**Results on band gaps for crystals that contain indium**

Calculations with VASP at the LAK level have now been completed for 20 crystals that contain indium, and the table gives their band gaps. All structures come from an earlier relaxation with PBEsol. Unlike the other columns, the mean atomic mass comes from the formula and not from the calculations.

| crystal | mean atomic mass (u) | band gap (eV) |
|---|---|---|
| InF3 (ReO3 type) | 42.95 | 5.1 |
| AlInO3 (R32) | 37.96 | 3.5 |
| In2SiSnO7 (Cm) | 44.40 | 2.9 |
| Zn2AlGa2InO8 (Pm) | 38.57 | 2.3 |
| Al4GaInN6 (P3m1) | 31.38 | 2.2 |
| Al2In2AsP3 (P3m1) | 56.43 | 2.1 |
| Al2GaInP4 (Pm) | 45.30 | 2.0 |
| Al3Ga2InAs6 (P1) | 65.40 | 2.0 |
| In2O3 (Pbcn) | 55.53 | 1.9 |
| Sc2AlInN4 (R3m) | 35.97 | 1.6 |
| AlGaInAs3 (Pc) | 72.72 | 1.4 |
| YScInN3 (I4mm) | 48.45 | 1.3 |
| LiInTe2 (R3m) | 94.24 | 0.7 |
| In3Sb2As (I-4m2) | 110.48 | 0.3 |
| Al2In3Sb4N (R3m) | 89.95 | 0.0 |
| ScTaInC (P3m1) | 88.18 | 0.0 |
| GaInBiP (P3m1) | 106.12 | 0.0 |
| GaIn2As3 (Cmcm) | 87.35 | 0.0 |
| Ga2InSb2As (P3m1) | 95.45 | 0.0 |
| InAg2 (P6_3/mmc) | 110.19 | 0.0 |

Where the band gap is larger, the mean atomic mass is usually lower. The trend does not hold for InF3 and Al4GaInN6. Although InF3 has the larger band gap (5.1 eV against 2.2 eV), its mean atomic mass is higher: 42.95 u against 31.38 u. In2SiSnO7 and Sc2AlInN4 also go against the tendency. Although the band gap of In2SiSnO7 is larger (2.9 eV against 1.6 eV), its mean atomic mass of 44.40 u is higher than the 35.97 u found for Sc2AlInN4. Of the crystals listed, 3 contain antimony. Their mean band gap is 0.1 eV, while the remaining ones average 1.7 eV.

From calculations of this kind alone, it cannot be said whether every one of these crystals can be made. Some exist only on paper.